## Table of density of states near the Fermi level and distance to the site's neighbours: point defects in crystals that contain niobium

We calculated density of states near the Fermi level and distance to the site's neighbours for 9 point defects in crystals that contain niobium with SCAN, running VASP. The values follow.

| crystal | crystal structure | defect | DOS within 0.4 eV of the Fermi level (states/eV per atom) | mean distance to neighbours (Å) |
|---|---|---|---|---|
| Hf4NbC5 | I4/mmm | 10% O | 0.21 | 2.3268 |
| Ta3Nb5N8 | P3m1 | 12.5% O | 0.18 | 2.3001 |
| NbCrO4 | I-4m2 | 25% N | 0.12 | 1.9607 |
| NbS | WC type | 25% Ta | 0.57 | 2.5087 |
| TiNbCN | P3m1 | W-doped, cell of 36 atoms | 0.33 | 2.1460 |
| Nb3Al | Pm-3n | 25% Mg | 1.23 | 2.9683 |
| NbAl | Cmmm | 16.7% Zn | 0.48 | 2.8562 |
| NbN | WC type | Zr-doped, cell of 36 atoms | 0.17 | 2.2704 |
| Ta3Nb2 | C2/m | Pb-doped, cell of 25 atoms | 1.04 | 2.9599 |

Of all entries, Nb3Al with 25% Mg has the largest distance to the site's neighbours (2.9683 Å) and NbCrO4 with 25% N the smallest (1.9607 Å). Broadly, density of states near the Fermi level rises with distance to the site's neighbours. The tendency fails for Ta3Nb5N8 with 12.5% O and W-doped TiNbCN: distance to the site's neighbours 2.3001 Å against 2.1460 Å, density of states near the Fermi level 0.18 states/eV per atom against 0.33 states/eV per atom. The crystal with the larger distance to the site's neighbours, Ta3Nb5N8 with 12.5% O, has the lower density of states near the Fermi level.